Maximum gap near the Fermi level and maximum atomic spin moment of point defects in crystals that contain oxygen

Listed here are 7 point defects in crystals that contain oxygen together with their maximum gap near the Fermi level and maximum atomic spin moment, which were obtained from PBEsol calculations in SIESTA. All crystal structures were relaxed beforehand with PBE.

| crystal | crystal structure | defect | max. gap near the Fermi level (eV) | max. spin moment of an atom (μB) |
|---|---|---|---|---|
| Li2V3MnO8 | R3m | Li vacancy (6-fold site), cell of 27 atoms | 0.2 | 4.21 |
| Li2PdO2 | Immm | 10% N | 0.4 | 0.47 |
| ScFe2BiO6 | R3 | Ni-doped, cell of 40 atoms | 0.7 | 3.69 |
| TaNbO5 | Pmc2_1 | 5% N | 1.2 | 0.66 |
| Si3GeO8 | Cmmm | Nb-doped, cell of 48 atoms | 2.1 | 0.75 |
| YNbSi2O8 | I-4 | Al-doped, cell of 24 atoms | 2.4 | 0.12 |
| Li2ZrO3 | C2/c | Pb-doped, cell of 36 atoms | 2.8 | 0.35 |

Moving to entries with a larger maximum atomic spin moment, one usually finds that the maximum gap near the Fermi level is smaller. Compared with Li2PdO2 with 10% N, Nb-doped Si3GeO8 has a larger maximum atomic spin moment (0.75 μB vs. 0.47 μB) and still a larger maximum gap near the Fermi level (2.1 eV vs. 0.4 eV), contrary to the trend. At the upper end of the range of maximum gap near the Fermi level lies Pb-doped Li2ZrO3 with 2.8 eV, and at the lower end the Li vacancy in Li2V3MnO8 with 0.2 eV.